Crystals that contain silicon: formation energies

Using VASP at the PBEsol level, we calculated the formation energies of 13 crystals that contain silicon. The values are listed below. No calculation was needed for the mean atomic mass, which is obtained from the formula.

```
crystal      structure  mean atomic mass (u)  formation energy (eV/atom)
Si5GeC4             Cm                  26.1                      0.0029
NiPtSi3           P3m1                  67.6                     −0.3373
SiGeN2O             P1                  28.9                     −1.2156
Ni6Pt2Si3Ge         Pm                  74.9                     −0.5504
VCrSi2            P2_1                  39.8                     −0.4459
Ni4Si3Ge        P2_1/m                  49.0                     −0.5334
LuFe6Si3Ge3      P-6m2                  62.5                     −0.4944
Ru2Si             Pnma                  76.7                     −0.4302
Ni4Si3Ge            Pm                  49.0                     −0.5295
ZrSi2Ge3N8          C2                  34.1                     −0.6665
Ti3IrSi4            Pm                  56.0                     −0.7067
TiSiGe            Pnma                  49.5                     −0.4082
CoNiIrSi6         Imm2                  53.2                     −0.5540
```

For this set of crystals, the mean atomic mass neither rises nor falls consistently with the formation energy. Of the crystals in the table, Si5GeC4 has the highest formation energy (0.0029 eV/atom) and SiGeN2O the lowest formation energy (−1.2156 eV/atom).

Some of the crystals considered here are hypothetical, and calculations of this sort do not reveal which of them could be made.